### Density and mean nearest-neighbour distance: values for crystals that contain cobalt

Listed here are 8 crystals that contain cobalt with their density and mean nearest-neighbour distance. The values were calculated with PET-OMat-S, using UPET. The mean atomic mass requires no calculation beyond the formula itself.

| crystal | mean atomic mass (u) | density (g/cm³) | mean nearest-neighbour distance (Å) |
|---|---|---|---|
| CoNiSi4 (Pmmn) | 38.33 | 4.92 | 2.311 |
| Al3CoNi (P3m1) | 39.71 | 4.81 | 2.433 |
| TiAl2Co3 (P4/mmm) | 46.44 | 6.33 | 2.505 |
| MnCoNi2 (P3m1) | 57.81 | 8.90 | 2.457 |
| KCo2As2 (I4/mmm) | 61.36 | 5.17 | 2.530 |
| VCo2Sn (Heusler) | 71.88 | 8.77 | 2.605 |
| Al2CoPt (P2_1) | 76.99 | 9.43 | 2.449 |
| CoPt (CsCl type) | 127.01 | 15.56 | 2.602 |

The density ranges from 4.81 g/cm³ for Al3CoNi to 15.56 g/cm³ for CoPt. There is a general tendency for the density to be higher in crystals with a higher mean atomic mass. One exception is Al3CoNi: its mean atomic mass of 39.71 u is higher than the 38.33 u of CoNiSi4, but its density, 4.81 g/cm³, is lower than that of CoNiSi4, 4.92 g/cm³.